### Table of density and volume per atom across crystals that contain titanium

For 16 crystals that contain titanium we calculated the density and volume per atom with PET-OMat-S, using UPET 0.3.1. The results are collected in the table below. Note for newcomers: the mean atomic mass column comes from the chemical formula, not from the calculations.

| crystal | structure | density (g/cm³) | mean atomic mass (u) | volume per atom (Å³) |
|---|---|---|---|---|
| TiTa2NbC4 | Cmmm | 10.4 | 68.84 | 11.0 |
| TiMo3N4 | P-6m2 | 8.1 | 48.97 | 10.0 |
| HfTiO4 | P4/mmm | 7.9 | 48.39 | 10.2 |
| Ti2Co3Ni | Amm2 | 7.5 | 55.20 | 12.2 |
| TiMnSb | P6_3/mmc | 7.3 | 74.86 | 16.9 |
| PrTiO3 | R-3c | 6.3 | 47.35 | 12.4 |
| TiNbAl3Ni3 | R3m | 6.0 | 49.72 | 13.8 |
| Ti3In | Cu3Au type | 5.9 | 64.61 | 18.1 |
| Ti2CrN3 | I4/mmm | 5.6 | 31.63 | 9.3 |
| TiZnN2 | P3m1 | 5.4 | 35.32 | 10.9 |
| TiNbAl2 | I4/mmm | 4.9 | 48.68 | 16.5 |
| Ti2CS | P6_3/mmc | 4.6 | 34.95 | 12.5 |
| ScTiO3 | cubic perovskite | 4.1 | 28.16 | 11.4 |
| Ti3O5 | Cmcm | 3.9 | 27.95 | 11.8 |
| ZrTiAl6 | P4/nmm | 3.8 | 37.62 | 16.6 |
| Mg2ZrTiS6 | R3 | 3.1 | 38.01 | 20.4 |

The highest density in the table belongs to TiTa2NbC4, and the lowest density belongs to Mg2ZrTiS6. The table shows a positive tendency between density and mean atomic mass. A higher density mostly comes with a higher mean atomic mass. A counterexample: HfTiO4 (density 7.9 g/cm³, mean atomic mass 48.39 u) and Ti3In (density 5.9 g/cm³, mean atomic mass 64.61 u). The density of HfTiO4 is higher, yet its mean atomic mass is lower. Density equals mean atomic mass divided by volume per atom. The atoms of Ti3In are heavier than those of HfTiO4, but they occupy 18.1 Å³ each against 10.2 Å³. The larger volume is enough to make Ti3In the less dense crystal. Ti2CrN3 and Mg2ZrTiS6 form a further exception. Ti2CrN3 has 5.6 g/cm³ for its density and Mg2ZrTiS6 has 3.1 g/cm³, so the density of Ti2CrN3 is higher. Even so, Ti2CrN3 has a mean atomic mass of 31.63 u, which is lower than the 38.01 u of Mg2ZrTiS6. Mg2ZrTiS6 has heavier atoms than Ti2CrN3, yet it is less dense. This follows from the volume per atom, 20.4 Å³ for Mg2ZrTiS6 against 9.3 Å³ for Ti2CrN3, because density is mean atomic mass divided by volume per atom.